**Computed basal-plane phonon-limited resistivity at 300 K and transverse speed of sound for crystals that contain tungsten**

The table below lists the basal-plane phonon-limited resistivity at 300 K and transverse speed of sound of 6 crystals that contain tungsten, all calculated with PBEsol in the unnamed plane-wave code.

| crystal | structure | basal-plane phonon-limited resistivity at 300 K (μΩ cm) | transverse speed of sound (km/s) |
|---|---|---|---|
| W3Mo2C5 | P-6m2 | 8.9 | 4.691 |
| W2MoC3 | P-6m2 | 9.3 | 4.547 |
| NbW2CN2 | P-6m2 | 14.8 | 4.331 |
| VW3CN3 | P3m1 | 39.7 | 3.936 |
| VW2N3 | R32 | 15.5 | 4.195 |
| Re2W3 | R-3m | 13.9 | 2.807 |

Crystals with a higher basal-plane phonon-limited resistivity at 300 K tend to have a lower transverse speed of sound, though there are exceptions. Exceptions exist. For VW2N3, the basal-plane phonon-limited resistivity at 300 K is 15.5 μΩ cm and the transverse speed of sound 4.195 km/s, for Re2W3 they are 13.9 μΩ cm and 2.807 km/s, so the basal-plane phonon-limited resistivity at 300 K of VW2N3 is higher while its transverse speed of sound is higher. At the top end of the transverse speed of sound range sits W3Mo2C5 with 4.691 km/s, and at the bottom end sits Re2W3 with 2.807 km/s.